Computed values of density and mean nearest-neighbour distance across crystals of space group P4/mmm

The table below lists the density and mean nearest-neighbour distance of 10 crystals of space group P4/mmm, calculated with SevenNet-l3i5 in SevenNet. Mean atomic masses are included for reference. They follow from the formula and are not outputs of the calculations.

| crystal | density (g/cm³) | mean nearest-neighbour distance (Å) | mean atomic mass (u) |
|---|---|---|---|
| PbSnS2 | 6.2 | 2.961 | 97.5 |
| Zr2CuOs | 10.2 | 2.844 | 109.1 |
| LaMnZn2 | 7.0 | 2.776 | 81.2 |
| NiW | 15.2 | 2.651 | 121.3 |
| Pt2SeS | 11.8 | 2.592 | 125.3 |
| Ba2LaTaO6 | 6.8 | 2.288 | 69.1 |
| SrCaSn2O6 | 5.6 | 2.208 | 46.1 |
| HfVCu2O4 | 8.3 | 2.179 | 52.6 |
| LaYGa2O6 | 6.6 | 2.090 | 46.3 |
| TiCd2SiO6 | 6.2 | 1.978 | 39.7 |

Crystals with a higher density tend to have a higher mean atomic mass as well, although the relation is not strict. The tendency does not hold for HfVCu2O4 and PbSnS2: with 8.3 g/cm³ the density of HfVCu2O4 is higher than the 6.2 g/cm³ of PbSnS2, while the mean atomic mass of HfVCu2O4, 52.6 u, is lower than that of PbSnS2, 97.5 u. The lower density of PbSnS2 compared with HfVCu2O4, despite its heavier atoms, follows from its volume per atom of 26.0 Å³, which exceeds the 10.6 Å³ of HfVCu2O4. Averaged over the 5 crystals that contain oxygen, the density is 6.7 g/cm³. For the others, the average is 10.1 g/cm³.